The following values of Young's modulus, bulk modulus and formation energy were calculated for 13 crystals of three elements with PET-OMat-S, using UPET 0.3.1.

```
crystal   structure  Young's modulus (GPa)  bulk modulus (GPa)  formation energy (eV/atom)
ZrNbIr2        Amm2                    199              209.04                     -0.6745
NiPd2Rh        Pmm2                    175              176.42                      0.0585
AlNi2Cu        Pmm2                    171              161.21                     -0.2675
TiPdSi2      Pmc2_1                    123              138.25                     -0.4899
Al5Cu4Au         Cm                    131              107.95                     -0.2272
InCuAu2      I4/mmm                     36              104.81                     -0.0889
CeGa2Co2     I4/mmm                     87               99.57                     -0.3759
TaInAs           C2                    113               92.10                      0.0608
Cu2AgSn        Pmm2                     67               90.22                      0.0513
AlGa4P5         I-4                    122               76.33                     -0.4618
SiGe4Sn3      P-43m                     76               50.44                      0.0615
Hg3SeS2        P31m                     41               45.49                     -0.1427
SrCa2As2      P-3m1                     52               36.06                     -1.1669
```

The Young's modulus ranges from 36 GPa for InCuAu2 to 199 GPa for ZrNbIr2. Crystals with a higher Young's modulus tend to have a higher bulk modulus. AlGa4P5 and InCuAu2 run against this tendency: AlGa4P5 has the higher Young's modulus (122 GPa against 36 GPa), yet its bulk modulus is lower (76.33 GPa against 104.81 GPa).